**Crystals that contain nitrogen: elastic constant C44, Debye temperature, mean nearest-neighbour distance and Poisson's ratio**

The table below gives the elastic constant C44, Debye temperature, mean nearest-neighbour distance and Poisson's ratio of 17 crystals that contain nitrogen, calculated with PET-MAD-S 1.6 in UPET.

\begin{tabular}{lrrrr}
\hline
crystal & C44 (GPa) & elastic Debye temperature (K) & mean nearest-neighbour distance (Å) & Poisson's ratio \\
\hline
Cu2NF (P-4m2) & 3.3 & 202.87 & 1.93 & 0.4546 \\
Nb3Mo2N5 (R-3m) & 126.2 & 344.92 & 2.17 & 0.4219 \\
Y4GaN5 (R3m) & 29.2 & 350.07 & 2.17 & 0.3661 \\
CaScAgN2 (R3m) & 28.6 & 366.30 & 2.23 & 0.3167 \\
Hf5GeN8 (R-3m) & 70.2 & 435.74 & 2.08 & 0.3139 \\
AlWCN (P3m1) & 54.3 & 482.24 & 1.95 & 0.3262 \\
Ga2InN3 (P3m1) & 67.4 & 506.56 & 1.97 & 0.2898 \\
Al4In2PN5 (P3m1) & 43.1 & 511.87 & 1.95 & 0.3262 \\
La2VMoN4 (P-6m2) & 96.4 & 523.17 & 2.25 & 0.2658 \\
HfNbVN3 (I4mm) & 76.2 & 534.39 & 2.11 & 0.2974 \\
Zr6CN3 (R3) & 112.5 & 554.76 & 2.27 & 0.2262 \\
Ga5InN6 (P4/mmm) & 185.1 & 642.38 & 2.07 & 0.2613 \\
Ge3N4 (I-43d) & 161.9 & 646.13 & 1.84 & 0.2725 \\
Sc4InN5 (I4/m) & 155.7 & 753.78 & 2.22 & 0.1994 \\
Sc4InN5 (R-3m) & 126.3 & 760.97 & 2.25 & 0.2063 \\
B3AsPN (P3m1) & 132.5 & 764.17 & 1.79 & 0.2696 \\
Sc2AlGaN4 (R3m) & 127.4 & 824.47 & 2.14 & 0.2373 \\
\hline
\end{tabular}

The Poisson's ratio and the Debye temperature broadly move in opposite directions: entries whose Poisson's ratio is higher mostly have a Debye temperature that is lower. One departure from the trend involves B3AsPN and Zr6CN3. The Poisson's ratio is 0.2696 for B3AsPN and 0.2262 for Zr6CN3, whereas the Debye temperature is 764.17 K and 554.76 K respectively, so the Debye temperature of B3AsPN is higher despite its higher Poisson's ratio. Sc2AlGaN4 and Sc4InN5 (I4/m) also run against the tendency, in that the higher Poisson's ratio belongs to Sc2AlGaN4 (0.2373, against 0.1994 for Sc4InN5 (I4/m)), while the Debye temperature of Sc2AlGaN4, 824.47 K, is higher than the 753.78 K found for Sc4InN5 (I4/m). A mean Poisson's ratio of 0.2399 is found for the 4 crystals that contain scandium, and one of 0.3147 for those that do not. The highest Poisson's ratio in the table belongs to Cu2NF (0.4546). The lowest Poisson's ratio belongs to Sc4InN5 (I4/m) (0.1994).